The table below lists the calculated mean nearest-neighbour distance and surface energy of 8 films that contain calcium. All values were obtained with PET-OMat-S in UPET.

```
crystal            crystal structure    film  mean nearest-neighbour distance (Å)  surface energy (J/m²)
CaAg(100)                       Cmcm   6.1 Å                                3.015                  0.590
CaFe2As2(100)                 I4/mmm   5.9 Å                                2.455                  1.181
CaSi2(11-20)                    R-3m   3.9 Å                                2.517                  0.796
Ca2Bi(001)                    I4/mmm   8.5 Å                                3.434                  0.406
CaMgGe(110)             half-Heusler   4.8 Å                                2.802                  0.600
CaMgSi(001)                     Pnma   8.2 Å                                2.764                  0.801
CaLi4MgSi2(11-20)                R3m  11.2 Å                                2.598                  0.707
CaSb2(010)                    P2_1/m   8.6 Å                                3.018                  0.421
```

Crystals with a higher surface energy tend, on the whole, to have a smaller mean nearest-neighbour distance. The trend fails for CaMgSi(001) against CaSi2(11-20): CaMgSi(001) leads in surface energy (0.801 J/m² against 0.796 J/m²), but its mean nearest-neighbour distance is larger (2.764 Å against 2.517 Å). Among these crystals, Ca2Bi(001) has the largest mean nearest-neighbour distance, at 3.434 Å, and CaFe2As2(100) the smallest, at 2.455 Å.